The table below lists the Drude plasma energy and Fermi velocity of 14 crystals that contain titanium. I calculated all values with PBEsol in the unnamed plane-wave code.

```
crystal            Drude plasma energy (eV)  mean Fermi velocity (×10⁵ m/s)
TiH2 (fluorite)                       2.962                           1.952
TiWSi (P3m1)                          2.242                           2.192
TiIrRuGe (P4mm)                       3.681                           2.636
TiTa2Al (P4/mmm)                      4.577                           2.922
TiAl (WC type)                        4.696                           2.948
TiMoC2 (P-3m1)                        4.008                           3.060
TiTaMo (I4mm)                         5.525                           3.199
TiS (P4/nmm)                          5.232                           3.492
TiTaN (P3m1)                          3.161                           3.766
TiWN (R3m)                            4.745                           4.062
TiTaNb2 (Heusler)                     7.927                           4.164
TiAl2Ir (I-4m2)                       4.312                           4.396
TiAgPt2 (P-6m2)                       5.984                           4.459
TiTaB2 (P4/mmm)                       6.326                           7.054
```

A higher Fermi velocity tends to come with a higher Drude plasma energy here, although the pattern is not strict. Compare TiAl2Ir with TiTaMo: with Fermi velocity values of 4.396 ×10⁵ m/s and 3.199 ×10⁵ m/s, the Fermi velocity of TiAl2Ir is higher. Its Drude plasma energy, however, is lower, at 4.312 eV against 5.525 eV. I also find an exception in TiTaN and TiTa2Al. With a higher Fermi velocity than TiTa2Al (3.766 ×10⁵ m/s versus 2.922 ×10⁵ m/s), TiTaN still has a lower Drude plasma energy, 3.161 eV versus 4.577 eV. I split the table into the 5 crystals that contain tantalum and the remaining ones. Their mean Drude plasma energies are 5.503 eV and 4.207 eV. Of all entries, TiTaNb2 has the highest Drude plasma energy, at 7.927 eV, and TiWSi the lowest, at 2.242 eV.